Films with (110) faces that contain platinum: calculated mean nearest-neighbour distance and surface energy

We calculated the mean nearest-neighbour distance and surface energy of 11 films with (110) faces that contain platinum with MACE-MPA-0, using MACE 0.3.16, and collect the results in the table below.

| crystal | crystal structure | film | mean nearest-neighbour distance (Å) | surface energy (J/m²) |
|---|---|---|---|---|
| LuPtBi(110) | half-Heusler | 7.1 Å | 2.8046 | 0.923 |
| Sc2PtIr(110) | P4/mmm | 6.8 Å | 2.7533 | 1.339 |
| Pt(110) | fcc | 8.4 Å | 2.7126 | 2.044 |
| FePt(110) | P4/mmm | 7.6 Å | 2.6629 | 2.030 |
| Ni2PdPt(110) | Pmmm | 6.5 Å | 2.5934 | 1.632 |
| MnGaFePt(110) | F-43m | 8.5 Å | 2.5675 | 1.522 |
| NiPtRu2(110) | P4mm | 7.6 Å | 2.5472 | 2.400 |
| FeNiPt2(110) | P4/mmm | 3.8 Å | 2.5427 | 1.972 |
| Al2Pt(110) | antifluorite | 12.5 Å | 2.5299 | 1.145 |
| FeNi2Pt(110) | Imma | 8.5 Å | 2.5213 | 1.819 |
| Pt2SiGe(110) | P4mm | 7.3 Å | 2.4879 | 0.718 |

The surface energy does not follow the mean nearest-neighbour distance in any clear way across the table. Of all entries, the mean nearest-neighbour distance is largest for LuPtBi(110), at 2.8046 Å, and smallest for Pt2SiGe(110), at 2.4879 Å.